### Films that contain tellurium: mean nearest-neighbour distance and ionisation energy

The table below lists the mean nearest-neighbour distance and ionisation energy of 13 films that contain tellurium, calculated with PBE in VASP.

\begin{tabular}{lrrrr}
\hline
crystal & crystal structure & film & mean nearest-neighbour distance (Å) & ionisation energy (eV) \\
\hline
Pd2TeSe3(100) & P2\_1 & 12.1 Å & 2.447 & 4.799 \\
HfReTe2S2(110) & Imm2 & 5.3 Å & 2.500 & 5.078 \\
Mg2TeS(010) & Cm & 10.8 Å & 2.516 & 5.598 \\
Zn3Cd2Te3Se2(11-20) & R3m & 6.6 Å & 2.577 & 5.445 \\
ZnTe(10-10) & wurtzite & 7.5 Å & 2.602 & 5.260 \\
Ga2Te3(010) & Cc & 19.3 Å & 2.622 & 4.886 \\
Sc2GeTe2Se2(100) & Imm2 & 8.4 Å & 2.684 & 4.635 \\
Te5Se(100) & P2 & 17.4 Å & 2.749 & 4.991 \\
Sb4Te5Se(010) & C2/m & 8.5 Å & 2.777 & 4.908 \\
Hf5Te4(001) & I4/m & 3.8 Å & 2.823 & 3.847 \\
SrCaTeS(11-20) & R3m & 6.6 Å & 2.910 & 4.042 \\
SnPbTe2(110) & P4/mmm & 13.0 Å & 3.076 & 4.285 \\
Na2Te(110) & antifluorite & 15.5 Å & 3.123 & 4.682 \\
\hline
\end{tabular}

The ionisation energy and the mean nearest-neighbour distance broadly move in opposite directions. Crystals with a higher ionisation energy mostly have a smaller mean nearest-neighbour distance. This does not hold for ZnTe(10-10) and Pd2TeSe3(100). Although the ionisation energy of ZnTe(10-10) is higher (5.260 eV compared with 4.799 eV), its mean nearest-neighbour distance is larger (2.602 Å compared with 2.447 Å). Hf5Te4(001) shows the lowest ionisation energy (3.847 eV), and Mg2TeS(010) the highest (5.598 eV).